## Comparing outward shift of the neighbours and maximum shift of a host atom across point defects in crystals that contain germanium

All values in the table are calculated results: the outward shift of the neighbours and maximum shift of a host atom of 8 point defects in crystals that contain germanium, obtained with PET-OMat-S in UPET 0.3.1.

```
crystal     crystal structure                                               defect  mean outward shift of neighbours (Å)  max. shift of a host atom (Å)
WSiGe                    I4mm                          W vacancy, cell of 26 atoms                                   0.0                          0.128
SiGeN2O                    Cm  N vacancy (next to 1 Ge and 2 Si), cell of 29 atoms                                   0.0                          0.273
Si5Ge3                  P-43m                  Si-on-Ge antisite, cell of 32 atoms                                   0.0                          0.040
Ta3Si5Ge                   C2          Ta vacancy (10-fold site), cell of 26 atoms                                  -0.1                          0.135
Si2Ge                    P3m1           Si vacancy (site 3 of 8), cell of 47 atoms                                  -0.1                          0.496
SiGe11                   P3m1          Ge vacancy (site 6 of 11), cell of 47 atoms                                  -0.2                          0.550
Hg4GeSnSe8                 C2    Ge-on-Se antisite (site 1 of 4), cell of 28 atoms                                  -0.3                          1.395
Zr2HfGeS8               P-42m            S vacancy (4-fold site), cell of 23 atoms                                  -0.5                          0.499
```

Crystals with a larger outward shift of the neighbours mostly have a smaller maximum shift of a host atom. The N vacancy in SiGeN2O and the Ta vacancy in Ta3Si5Ge depart from this pattern. The outward shift of the neighbours is larger for the N vacancy in SiGeN2O (0.0 Å) than for the Ta vacancy in Ta3Si5Ge (-0.1 Å), yet the maximum shift of a host atom of the N vacancy in SiGeN2O, at 0.273 Å, is larger than the 0.135 Å found for the Ta vacancy in Ta3Si5Ge.